Calculated minimum direct gaps of crystals of space group P6_3/mmc

The following data cover 6 crystals of space group P6_3/mmc. Their minimum direct gaps were calculated with G0W0@PBE, using ABINIT 10.8.3. Each structure had first been relaxed with PBEsol. Unlike the other values, the mean atomic mass is fixed by the formula and was not calculated.

| crystal | minimum direct gap (eV) | mean atomic mass (u) |
|---|---|---|
| CsCl | 7.192 | 84.2 |
| MgCl2 | 6.804 | 31.7 |
| RbBr | 6.704 | 82.7 |
| Li2S | 5.368 | 15.3 |
| AlN | 4.768 | 20.5 |
| Si | 1.642 | 28.1 |

Where the mean atomic mass is higher, the minimum direct gap is generally larger too. Si is an exception: its mean atomic mass is higher than that of Li2S (28.1 u against 15.3 u), yet its minimum direct gap is smaller (1.642 eV against 5.368 eV).